For 13 crystals of space group R-3m that contain nitrogen we calculated the minimum direct gaps with PBE, using FLEUR, and the results are collected in the following table. The calculations start from structures that had already been relaxed with PBEsol. The column with the mean atomic mass needs no calculation, since the formula fixes it.

```
crystal     mean atomic mass (u)  minimum direct gap (eV)
MgGeN2                     31.24                      2.9
Si3Ge3N8                   29.59                      2.8
ScAl2InN4                  33.72                      2.4
Sc2InBN4                   33.95                      2.0
Sc2AlGa2N5                 32.64                      1.8
Sc4InN5                    36.47                      1.4
Y2ScAlN4                   38.22                      1.3
Y4InN5                     54.05                      1.2
Si5PbN8                    32.83                      1.1
ZrRuN2                     55.08                      0.8
GaInN2                     53.14                      0.7
AlIn4N5                    55.63                      0.6
GaIn4N5                    59.90                      0.3
```

The minimum direct gap spans from 0.3 eV for GaIn4N5 to 2.9 eV for MgGeN2. The minimum direct gap and the mean atomic mass mostly move in opposite directions here. The tendency does not hold everywhere. Compare Sc4InN5 and Si5PbN8: the minimum direct gap is 1.4 eV for Sc4InN5 and 1.1 eV for Si5PbN8, while the mean atomic mass is 36.47 u for Sc4InN5 and 32.83 u for Si5PbN8, so the mean atomic mass of Sc4InN5 is higher.